**Table: mean nearest-neighbour distance and density of crystals with the cubic perovskite structure**

The following table covers 6 crystals with the cubic perovskite structure. It shows their calculated mean nearest-neighbour distance and density, obtained with SevenNet-0+D3(BJ) in SevenNet 0.13.0. Unlike the other columns, the mean atomic mass was not computed. It is simply read off from the formula.

```
crystal  mean nearest-neighbour distance (Å)  density (g/cm³)  mean atomic mass (u)
CsPbI3                                3.4118            4.784                144.16
BaZrO3                                2.2911            6.060                 55.31
PbGeO3                                2.0944            9.405                 65.57
CsSnI3                                3.3342            4.496                126.46
CsGeI3                                3.1842            4.786                117.25
BaTiO3                                2.1702            6.013                 46.64
```

On the whole, a higher density goes with a smaller mean nearest-neighbour distance in this table. A few crystals may not follow this. CsPbI3 and CsSnI3 go against this tendency. CsPbI3 has the higher density of the two (4.784 g/cm³ and 4.496 g/cm³), but its mean nearest-neighbour distance of 3.4118 Å is larger than that of CsSnI3, which is 3.3342 Å. In CsGeI3 3.1842 Å, CsSnI3 3.3342 Å, CsPbI3 3.4118 Å, a single element is swapped for the next member of its group. With each swap the mean nearest-neighbour distance goes up. CsPbI3 has the largest mean nearest-neighbour distance in the table, 3.4118 Å. At the other end, PbGeO3 has the smallest mean nearest-neighbour distance, 2.0944 Å.